## On the band gap and effective hole mass of crystals of three elements

We consider here 8 crystals of three elements, whose band gap and effective hole mass were computed with PBE in FLEUR and are listed in the table that follows. The crystal structures had previously been relaxed with PBEsol. Unlike the other columns, the mean atomic mass is fixed by the formula alone and was not calculated.

```
crystal	structure	band gap (eV)	hole mass (mₑ)	mean atomic mass (u)
LiCoO2	R-3m	1.12	3.927	24.47
Pb2SeS	P3m1	1.14	0.269	131.36
ScInN2	P-4m2	1.31	1.130	46.95
YGa2N3	P3m1	1.37	1.054	45.06
PbTiO3	cubic perovskite	1.61	0.416	60.61
SrMgSe2	R-3m	2.28	0.359	67.47
Lu2Zr2O7	Fd-3m	2.29	1.290	58.58
Al3BN4	P-43m	3.37	0.770	18.47
```

There is a general tendency for the mean atomic mass to be lower in those crystals whose effective hole mass is larger. Compare Lu2Zr2O7 with Al3BN4: the effective hole mass is larger for Lu2Zr2O7 (1.290 mₑ, against 0.770 mₑ), whereas the mean atomic mass is higher (58.58 u, against 18.47 u).

No crystal in the table exceeds LiCoO2 in effective hole mass (3.927 mₑ), and none falls below Pb2SeS (0.269 mₑ). Those crystals that contain oxygen, 3 in number, average 1.878 mₑ in effective hole mass, whereas the rest average 0.716 mₑ. One should expect band gaps from PBE to come out somewhat smaller than measured ones.